### Crystals with the rock-salt structure: formation energy and lattice parameter a

Calculated data: formation energy and lattice parameter a of 9 crystals with the rock-salt structure. Method: r2SCAN+rVV10. Program: unnamed code.

```
crystal  formation energy (eV/atom)  a (Å)
SrO                         -3.0467   5.14
MgO                         -3.0254   4.20
ThSb                        -1.0904   6.35
ZrC                         -1.0775   4.70
TaC                         -0.7563   4.45
PbS                         -0.7363   5.94
PbSe                        -0.6767   6.14
SnSe                        -0.4395   5.98
BN                           0.4743   3.49
```

Lattice parameter a says little about formation energy in this set. No clear pattern shows.